Calculated elastic constant C13, shear modulus and minimum optical phonon frequency of crystals of space group P-3m1

Calculated elastic constant C13, shear modulus and minimum optical phonon frequency for 10 crystals of space group P-3m1 are given in the table. The calculations used PET-OMat-S as implemented in UPET.

```
crystal	C13 (GPa)	shear modulus (GPa)	min. optical phonon at Γ (cm⁻¹)
LiCrTe2	19	35	115.32
Mg3Bi2	24	12	51.27
Ba2SrSi6	26	36	62.38
Cu2AuBi3	49	17	28.52
In2CuAu	51	14	84.40
ZrCr2N3	100	129	127.95
Nb4Cr2C3	114	82	51.66
CoIr2Si6	162	45	67.50
ZrHfNbN3	200	122	70.65
HfTa2N3	262	80	89.91
```

At the upper end of the shear modulus values is ZrCr2N3 with 129 GPa. At the lower end is Mg3Bi2 with 12 GPa. As a rule, though not without exceptions, a higher shear modulus goes together with a higher elastic constant C13 in this table.

Compare ZrCr2N3 with HfTa2N3. The shear modulus is 129 GPa for ZrCr2N3 and 80 GPa for HfTa2N3, so it is higher for ZrCr2N3, yet the elastic constant C13 of ZrCr2N3, 100 GPa, is lower than the 262 GPa of HfTa2N3. Of the crystals listed, 3 contain nitrogen. Their mean shear modulus is 110 GPa, while the others have a mean of 34 GPa.